# Calculated Young's modulus, band gap and longitudinal speed of sound for crystals that contain oxygen

This memo reports Young's modulus, band gap and longitudinal speed of sound for 11 crystals that contain oxygen. All values come from PBE calculations in the unnamed plane-wave code.

| crystal | structure | Young's modulus (GPa) | band gap (eV) | longitudinal speed of sound (km/s) |
|---|---|---|---|---|
| Y3GaO6 | R3 | 152.4 | 4.1 | 6.4 |
| KYHf2O6 | Fm-3m | 229.2 | 2.6 | 6.4 |
| NaNbO3 | cubic perovskite | 260.8 | 1.7 | 8.6 |
| GeSnO4 | Cmmm | 252.9 | 0.7 | 7.1 |
| Mg2SnO4 | Imma | 172.7 | 2.6 | 6.9 |
| TiSiO4 | Cmmm | 359.8 | 1.1 | 10.2 |
| CaBe3O4 | I-42m | 150.3 | 4.9 | 8.5 |
| Y2O3 | C2/m | 164.7 | 4.0 | 6.5 |
| MoO3 | ReO3 type | 285.6 | 0.0 | 9.1 |
| TcO3 | ReO3 type | 296.5 | 0.0 | 9.0 |
| Na2TaNbO6 | P4/m | 253.5 | 2.0 | 7.0 |

- Averaged over the 3 crystals that contain yttrium, the band gap is 3.6 eV. The other crystals average 1.6 eV.
- Crystals with a larger band gap mostly have a lower Young's modulus.
- The trend fails for NaNbO3 against GeSnO4: NaNbO3 leads in band gap (1.7 eV against 0.7 eV), but its Young's modulus is higher (260.8 GPa against 252.9 GPa).

PBE usually gives band gaps smaller than the measured values.